This table holds calculated band gap, formation energy and effective electron mass for 15 crystals that contain oxygen. I ran the calculations in VASP at the PBEsol level.

| crystal | structure | band gap (eV) | formation energy (eV/atom) | electron mass (mₑ) |
|---|---|---|---|---|
| MoTeO6 | I4/m | 0.766 | -1.4166 | 0.33 |
| ZnSnO2 | Cm | 1.219 | -1.3596 | 0.20 |
| SnCO4 | C2 | 1.256 | -1.1496 | 0.43 |
| Mg3MnO4 | C2/m | 1.486 | -2.4212 | 0.34 |
| KCaZrBiO6 | F-43m | 1.615 | -2.2362 | 0.34 |
| Zn2AlIn3O8 | R-3m | 1.622 | -1.8338 | 0.21 |
| Cs2Y2S3O | Pm | 1.816 | -2.0689 | 0.49 |
| Na2ZnSnO4 | P-1 | 1.873 | -1.7095 | 0.29 |
| YInO3 | Pm | 1.956 | -2.5768 | 0.31 |
| LuTa4AgO12 | P-1 | 2.378 | -2.7959 | 1.48 |
| BaSr3Sn2O8 | Cm | 2.819 | -2.4953 | 0.40 |
| BaSrZrHfO6 | P4/nmm | 3.363 | -3.4311 | 0.47 |
| Sr4ZrHfSn2O12 | I4/m | 3.399 | -2.9033 | 0.46 |
| Zr2GeSnO8 | I-4 | 3.468 | -2.6494 | 0.60 |
| Li6AsPO8 | Pm | 4.565 | -2.2362 | 0.75 |

Of the crystals listed, SnCO4 has the highest formation energy (-1.1496 eV/atom) and BaSrZrHfO6 the lowest formation energy (-3.4311 eV/atom). As a rule, the formation energy falls as the band gap rises in this table, though not in every case.

I note Li6AsPO8 and LuTa4AgO12 as one departure from the rule. The band gap of Li6AsPO8 (4.565 eV) is larger than that of LuTa4AgO12 (2.378 eV), and still its formation energy, -2.2362 eV/atom, is higher than -2.7959 eV/atom. Averaged over the 3 crystals that contain strontium, the formation energy is -2.9432 eV/atom. For the rest it is -2.0378 eV/atom. I expect the band gaps from PBEsol to be smaller than measured ones, as is usual for this method.